We calculated the band gaps of 10 crystals that contain selenium with WC in GPAW. The table reports the results. A separate relaxation with PBEsol supplied the crystal structures. The column of mean atomic masses is taken from the formulas rather than computed.

```
crystal             mean atomic mass (u)  band gap (eV)
ZnSe (wurtzite)                    72.18          1.262
ZnSe2 (Pa-3)                       74.44          0.671
BiSbTe2Se2 (C2/m)                 123.98          0.292
PbSe (rock salt)                  143.09          0.188
Zn5PbTe5Se (P3m1)                 104.26          0.166
InAgSe2 (I-42d)                    95.16          0.000
HfSnSe4 (Cmmm)                    102.18          0.000
V2Se5 (I4/mmm)                     70.96          0.000
LiSbSe2 (I4_1/amd)                 71.66          0.000
TaVSe5 (Pm)                        89.54          0.000
```

The mean atomic mass hardly separates ZnSe (72.18 u) from V2Se5 (70.96 u). The band gap does, with 1.262 eV against 0.000 eV. Within this set, knowing the mean atomic mass of a crystal says little about its band gap. The 3 crystals that contain zinc have a mean band gap of 0.700 eV. The others average 0.069 eV.